### Sheets that contain chlorine: ionisation energy, band gap and electron affinity

We run PySCF 2.15.1 with LDA on 7 sheets that contain chlorine and report their calculated ionisation energy, band gap and electron affinity in the table. The crystal structures stem from an earlier PBE+D3(BJ) relaxation.

```
crystal              form  ionisation energy (eV)  band gap (eV)  electron affinity (eV)
CdCl2            2 layers                    8.23          3.428                    4.80
ZnCdCl4      single layer                    8.13          3.834                    4.30
ZrNCl            2 layers                    6.99          1.740                    5.25
Bi4AsTe4Cl   single layer                    5.05          0.214                    4.84
LiGaCl4      single layer                    8.08          3.154                    4.93
Cd3HgBr3Cl5  single layer                    7.68          2.638                    5.04
CuCl             2 layers                    6.10          2.256                    3.84
```

Crystals with a higher ionisation energy mostly have a larger band gap as well. An exception is CdCl2, whose ionisation energy of 8.23 eV is higher than that of ZnCdCl4 (8.13 eV), while its band gap, 3.428 eV, is smaller than that of ZnCdCl4, 3.834 eV.